For 10 films that contain oxygen we calculated the surface energy and ionisation energy with r2SCAN, using GPAW 26.7.0. The results are collected in the table below.

| crystal | crystal structure | film | surface energy (J/m²) | ionisation energy (eV) |
|---|---|---|---|---|
| NaIO4(001) | I4_1/a | 5.9 Å | 0.237 | 8.578 |
| ZrSiO4(110) | I4_1/amd | 9.4 Å | 1.387 | 8.130 |
| Al2O3(100) | C2/m | 11.5 Å | 0.779 | 7.228 |
| NbInO4(001) | P2/c | 10.3 Å | 1.349 | 7.044 |
| ScTaO4(100) | I-4m2 | 5.9 Å | 1.124 | 6.558 |
| Ba2YNbO6(110) | Fm-3m | 11.9 Å | 1.394 | 5.397 |
| MgSiO3(0001) | R-3 | 9.1 Å | 1.238 | 5.201 |
| Ag2O(111) | Pn-3m | 10.9 Å | 0.647 | 5.080 |
| Na3BiO4(010) | P2/c | 13.4 Å | 0.696 | 4.986 |
| BaO2(001) | I4/mmm | 6.9 Å | 0.334 | 4.551 |

Of the crystals considered, NaIO4(001) has the highest ionisation energy, at 8.578 eV, whereas BaO2(001), at 4.551 eV, has the lowest. We find no evident correlation between the ionisation energy and the surface energy across these crystals.